Crystals of space group P-43m and their calculated volume per atom, formation energy and band gap

The values in the table come from PBE calculations in VASP 6.6.1 and give the volume per atom, formation energy and band gap of 15 crystals of space group P-43m.

```
crystal,volume per atom (Å³),formation energy (eV/atom),band gap (eV)
Cs4SnS4,40.192,-0.985,2.2
Ti4NiPt3Si4,16.441,-0.890,0.8
Zn3BeS4,18.621,-0.846,2.7
Y2Mg3P4,26.960,-0.788,1.4
Mg4ZrN4,13.406,-0.753,2.4
Ti4Co4Sb3As,16.459,-0.682,1.1
Al3GaP4,20.869,-0.576,1.7
Li4Zn3CdP4,16.662,-0.535,1.2
VCu3Se4,22.525,-0.495,0.8
NbAg3Se4,30.551,-0.450,1.4
Mg4CuAu3Sn4,22.319,-0.385,0.0
Ti4Co3Ni5Sn4,14.205,-0.384,0.0
Zn4Cu4AsP3,15.827,-0.062,0.0
Ge3As4,24.044,0.004,0.2
SiSn7,34.398,0.063,0.0
```

In this table, the band gap does not follow the volume per atom in any clear way. The volume per atom is largest for Cs4SnS4, at 40.192 Å³, and smallest for Mg4ZrN4, at 13.406 Å³.